The table below lists the Poisson's ratio, Young's modulus and formation energy of 8 crystals that contain tellurium, all calculated with rev-vdW-DF2 in CP2K.

```
crystal,Poisson's ratio,Young's modulus (GPa),formation energy (eV/atom)
Sc2Te2Se (R-3m),0.238,50.6,-1.47
HfSnTe2S2 (Imma),0.277,44.4,-0.76
AlInTe2 (P-6m2),0.257,33.3,-0.36
B2Te5 (I4/m),0.159,59.1,0.24
WMo3Te8 (Imm2),0.214,67.0,-0.12
SnBiSbTe4 (R3m),0.237,52.8,-0.23
Ge4TeSe2S (Pm),0.263,39.9,-0.27
Pb2TeS (P4/mmm),0.250,65.1,-0.49
```

- The formation energy ranges from -1.47 eV/atom for Sc2Te2Se to 0.24 eV/atom for B2Te5.
- In most cases, the crystal with the higher Poisson's ratio has the lower formation energy.
- A counterexample is found in Ge4TeSe2S and Sc2Te2Se: 0.263 against 0.238 in Poisson's ratio, so Ge4TeSe2S has the higher Poisson's ratio, but -0.27 eV/atom against -1.47 eV/atom in formation energy, so its formation energy is higher.
- Compare Sc2Te2Se and SnBiSbTe4. The Poisson's ratio hardly differs (0.238 against 0.237), while the formation energy differs clearly (-1.47 eV/atom against -0.23 eV/atom).

These results do not establish that each crystal can be made. Some of the structures here exist only on paper.